### Table of maximum shift of a host atom and defect formation energy for oxygen interstitials

For each of 9 oxygen interstitials, the table shows the maximum shift of a host atom and defect formation energy. These figures were computed with MACE-MPA-0, using MACE 0.3.16.

| crystal | crystal structure | defect | max. shift of a host atom (Å) | defect formation energy (eV) |
|---|---|---|---|---|
| HfGeO4 | I4_1/a | O interstitial, cell of 25 atoms | 0.82 | 2.6 |
| AlN | wurtzite | O interstitial, cell of 37 atoms | 0.54 | 1.3 |
| CdAu3 | Cu3Au type | O interstitial, cell of 33 atoms | 0.35 | 0.3 |
| ZnSnN2 | P-6m2 | O interstitial, cell of 33 atoms | 0.68 | 0.2 |
| MgCu2 | cubic Laves | O interstitial, cell of 25 atoms | 0.21 | −1.8 |
| Si4Ge | C2 | O interstitial, cell of 31 atoms | 0.44 | −2.6 |
| Hf2Pd | antifluorite | O interstitial, cell of 25 atoms | 0.16 | −3.6 |
| ZnAl6Pd | Pmmm | O interstitial, cell of 33 atoms | 0.13 | −4.1 |
| Zr3CN | R-3 | O interstitial, cell of 31 atoms | 0.10 | −4.8 |

Crystals with a higher defect formation energy tend to have a larger maximum shift of a host atom as well. Not every crystal fits. The O interstitial in AlN has the higher defect formation energy (1.3 eV, against 0.2 eV for the O interstitial in ZnSnN2) but the smaller maximum shift of a host atom (0.54 Å, against 0.68 Å). These energies are for neutral defects. The pure elements serve as the source and sink of atoms.